For 8 crystals that contain chlorine I computed density, band gap and mean nearest-neighbour distance at the r2SCAN+rVV10 level in the unnamed code. The table gives the values. The mean atomic mass is given by the formula and was not part of the calculations.

| crystal | mean atomic mass (u) | density (g/cm³) | band gap (eV) | mean nearest-neighbour distance (Å) |
|---|---|---|---|---|
| Y2Bi2AsCl (P3m1) | 117.7 | 6.54 | 0.00 | 2.962 |
| BaCl2 (Pnma) | 69.4 | 3.99 | 5.45 | 3.111 |
| K2PtCl4 (P4/mmm) | 59.3 | 3.52 | 2.07 | 2.563 |
| Na3LiAgBr2Cl3 (Imm2) | 45.0 | 3.41 | 3.38 | 2.752 |
| Sr2SiN2Cl2 (C2/m) | 43.2 | 3.20 | 3.14 | 2.253 |
| K2CuCl4 (P4/mmm) | 40.5 | 2.39 | 0.75 | 2.534 |
| RbKAl2Cl8 (Cmmm) | 38.5 | 2.48 | 4.44 | 2.506 |
| H5C9SClO (P-1) | 11.6 | 1.77 | 1.41 | 1.267 |

On the whole, a larger mean nearest-neighbour distance goes with a higher mean atomic mass in this table. This does not hold for BaCl2 and Y2Bi2AsCl. Although BaCl2 has the larger mean nearest-neighbour distance (3.111 Å against 2.962 Å), its mean atomic mass of 69.4 u is lower than that of Y2Bi2AsCl, 117.7 u. The largest mean nearest-neighbour distance in the table belongs to BaCl2 (3.111 Å), the smallest to H5C9SClO (1.267 Å).